**Crystals that contain copper: calculated minimum direct gap and mean nearest-neighbour distance**

For 6 crystals that contain copper I calculated the minimum direct gap and mean nearest-neighbour distance with rSCAN, running the calculations in GPAW 26.7.0. The results are in the table that follows. The column for mean atomic mass needs no calculation. It follows from the formula of each crystal.

\begin{tabular}{lrrrr}
\hline
crystal & structure & minimum direct gap (eV) & mean atomic mass (u) & mean nearest-neighbour distance (Å) \\
\hline
NbCu3Te4 & P-43m & 1.568 & 99.24 & 2.6073 \\
NbCu3Se4 & P-43m & 1.980 & 74.93 & 2.4453 \\
Cu2Se & Pn-3m & 1.918 & 68.69 & 2.2411 \\
TaCu3Se4 & P-43m & 2.229 & 85.93 & 2.4453 \\
TaCu3S4 & P-43m & 2.531 & 62.48 & 2.3249 \\
TaCu3Te4 & P-43m & 1.783 & 110.25 & 2.6080 \\
\hline
\end{tabular}

Crystals with a larger minimum direct gap mostly have a lower mean atomic mass. The tendency does not hold for TaCu3Se4 and Cu2Se. The minimum direct gap of TaCu3Se4 is 2.229 eV and that of Cu2Se is 1.918 eV, but the mean atomic mass of TaCu3Se4, 85.93 u, is higher than the 68.69 u of Cu2Se.